**Calculated linear thermal expansion coefficient at 300 K, maximum zone-centre phonon frequency without LO shift and Young's modulus of crystals of two elements**

For 16 crystals of two elements, we report the linear thermal expansion coefficient at 300 K, maximum zone-centre phonon frequency without LO shift and Young's modulus as obtained from calculations with PBEsol, run in VASP 6.6.1.

| crystal | structure | linear thermal expansion at 300 K (×10⁻⁶/K) | max. phonon at Γ, no LO shift (cm⁻¹) | Young's modulus (GPa) |
|---|---|---|---|---|
| RuB2 | Fddd | 5 | 692 | 487.20 |
| YB2 | P6/mmm | 6 | 624 | 368.71 |
| TaSi2 | I4/mmm | 7 | 350 | 354.33 |
| NbAl | Cmmm | 8 | 321 | 193.11 |
| Al2Pt | antifluorite | 8 | 299 | 114.02 |
| VRh | P4/mmm | 9 | 256 | 285.29 |
| Al3Pt2 | P-3m1 | 9 | 359 | 211.65 |
| PtSn | NiAs type | 9 | 191 | 129.11 |
| Y2O3 | P-3m1 | 11 | 505 | 138.64 |
| CuPd | CsCl type | 12 | 223 | 145.58 |
| TiGa3 | I4/mmm | 13 | 277 | 201.08 |
| ScGa3 | Cu3Au type | 18 | 256 | 112.85 |
| Ca2As | I4/mmm | 19 | 242 | 77.26 |
| Li3As | P6_3/mmc | 22 | 464 | 73.69 |
| K2Se | antifluorite | 28 | 122 | 22.68 |
| K3As | P6_3/mmc | 35 | 140 | 17.77 |

The linear thermal expansion coefficient at 300 K ranges from 5 ×10⁻⁶/K for RuB2 up to 35 ×10⁻⁶/K for K3As. In general, the Young's modulus runs against the linear thermal expansion coefficient at 300 K: where the linear thermal expansion coefficient at 300 K is larger, the Young's modulus is usually lower. Set against Al2Pt, TiGa3 breaks the pattern: with 13 ×10⁻⁶/K its linear thermal expansion coefficient at 300 K is larger than the 8 ×10⁻⁶/K of Al2Pt, but with 201.08 GPa its Young's modulus is higher than the 114.02 GPa of Al2Pt.